### Density of states near the Fermi level and Fermi velocity computed for crystals of space group P-6m2

For 9 crystals of space group P-6m2 we calculated the density of states near the Fermi level and Fermi velocity with r2SCAN, using VASP, and the results are collected in the table below. The geometries used here come from earlier relaxations with PBEsol. Unlike the other columns, the mean atomic mass comes straight from the chemical formula and was not calculated.

| crystal | mean atomic mass (u) | DOS within 0.2 eV of the Fermi level (states/eV per atom) | mean Fermi velocity (×10⁵ m/s) |
|---|---|---|---|
| InAgAu2 | 154.16 | 0.27 | 10.88 |
| Ag2AuSn | 132.85 | 0.40 | 10.20 |
| Cu2AuSn | 110.69 | 0.39 | 10.20 |
| Cu2AgSn | 88.42 | 0.34 | 9.12 |
| Co2GeP | 55.37 | 0.54 | 5.46 |
| CoCu2Ag | 73.47 | 0.53 | 5.40 |
| ZnGeN2 | 41.51 | 0.18 | 3.13 |
| Ti2BrN | 47.41 | 0.46 | 3.08 |
| TiWN2 | 64.93 | 0.17 | 2.61 |

The Fermi velocity does not follow the density of states near the Fermi level in any evident way here. The highest density of states near the Fermi level in the table belongs to Co2GeP, at 0.54 states/eV per atom, while TiWN2 has the lowest, at 0.17 states/eV per atom.